The band gap, ionisation energy, surface energy and mean nearest-neighbour distance of films with (11-20) faces

The values in the table come from PBEsol calculations in the unnamed code and give the band gap, ionisation energy, surface energy and mean nearest-neighbour distance of 7 films with (11-20) faces.

```
crystal          crystal structure    film  band gap (eV)  ionisation energy (eV)  surface energy (J/m²)  mean nearest-neighbour distance (Å)
CsCd4As3(11-20)               R-3m   4.5 Å           1.10                   3.889                   0.37                               2.7200
NaAuSe(11-20)             P6_3/mmc   4.4 Å           0.48                   3.621                   0.33                               2.5646
CaCuP(11-20)              P6_3/mmc   4.0 Å           0.94                   3.839                   1.21                               2.3937
Al2GaP3(11-20)                P3m1   3.9 Å           2.04                   5.897                   0.78                               2.2883
KYF4(11-20)                   R-3m   8.1 Å           6.52                   7.650                   0.39                               2.2367
K2PtC2(11-20)                P-3m1  12.7 Å           0.28                   2.550                   0.43                               2.0419
RbSbF6(11-20)                  R-3   7.7 Å           5.33                   9.754                   0.07                               2.0233
```

The ionisation energy and the band gap largely go together: a higher ionisation energy usually comes with a larger band gap. An exception is RbSbF6(11-20): its ionisation energy of 9.754 eV is higher than that of KYF4(11-20) (7.650 eV), while its band gap of 5.33 eV is smaller than that of KYF4(11-20) (6.52 eV). The band gap is largest for KYF4(11-20), at 6.52 eV, and smallest for K2PtC2(11-20), at 0.28 eV.